Crystals of space group P3m1: computed transverse speed of sound, Young's modulus and formation energy

The table below lists transverse speed of sound, Young's modulus and formation energy for 15 crystals of space group P3m1, all calculated with PBEsol in the unnamed code. Calculations like these do not tell us whether every one of these crystals can actually be made, and some exist only on paper.

| crystal | transverse speed of sound (km/s) | Young's modulus (GPa) | formation energy (eV/atom) |
|---|---|---|---|
| K2GeSnSb2 | 1.88 | 37.56 | −0.278 |
| Zn2Cd2TeSe2S | 1.87 | 51.07 | −0.534 |
| ZnCdSe2 | 1.89 | 53.09 | −0.592 |
| Zn2Cd2TeS3 | 1.98 | 53.10 | −0.555 |
| SiGe3Sn2 | 2.63 | 88.52 | 0.074 |
| InCuAuSb | 1.81 | 89.26 | −0.117 |
| Al2GaB3Sb6 | 2.61 | 92.14 | 0.313 |
| GaInP2 | 2.95 | 99.84 | −0.267 |
| MgZn2O3 | 2.98 | 114.52 | −1.866 |
| GaBAs2 | 3.34 | 147.19 | 0.044 |
| GaBP2 | 4.39 | 180.09 | −0.160 |
| AlGaInN3 | 3.80 | 211.56 | −0.589 |
| CoNiCu | 3.15 | 242.71 | 0.058 |
| Ti3Al2RuN2 | 4.32 | 245.33 | −0.927 |
| VMo7C4 | 4.16 | 389.69 | −0.202 |

Sorting by Young's modulus mostly sorts by transverse speed of sound as well: crystals with a higher Young's modulus generally show a higher transverse speed of sound. InCuAuSb and ZnCdSe2 are a case where it does not hold. InCuAuSb has 89.26 GPa for Young's modulus and ZnCdSe2 has 53.09 GPa, yet the transverse speed of sound of InCuAuSb is lower, at 1.81 km/s against 1.89 km/s. The 3 crystals that contain cadmium have a mean Young's modulus of 52.42 GPa, against 161.53 GPa for the rest.